We calculated distance to the site's neighbours, density of states near the Fermi level and change in volume per atom for 10 point defects in crystals that contain aluminium with PBEsol, running GPAW. The values follow.

```
crystal     crystal structure                      defect  mean distance to neighbours (Å)  DOS within 0.4 eV of the Fermi level (states/eV per atom)  change in volume (%)
ZrAl3                  I4/mmm                      25% Ta                             2.86                                                      0.280                 -2.28
SrAl4                  I4/mmm                       5% Ge                             2.63                                                      0.321                 -0.29
AlCuRu2                Pmn2_1                      25% Ge                             2.65                                                      0.975                  0.15
Al4Co3Ir               P4/mmm                    16.7% Mn                             2.46                                                      0.513                  0.67
BaAl9Fe2               P6/mmm                      25% Cu                             2.52                                                      0.327                  0.69
Ti3NbAl2C2               P3m1  Zr-doped, cell of 32 atoms                             2.25                                                      0.399                  1.24
Al4CuPt                  I422  Sn-doped, cell of 24 atoms                             3.05                                                      0.356                  1.92
AlGa                     R-3m  Pb-doped, cell of 50 atoms                             3.02                                                      0.389                  2.00
AlCu                NiAs type                    12.5% Au                             2.72                                                      0.243                  3.16
NbAl10W                  P312                      10% Cd                             2.88                                                      0.462                  3.66
```

Density of states near the Fermi level and distance to the site's neighbours show no clear relation in this table. AlCuRu2 with 25% Ge has the highest density of states near the Fermi level in the table, 0.975 states/eV per atom. The lowest belongs to AlCu with 12.5% Au, with 0.243 states/eV per atom.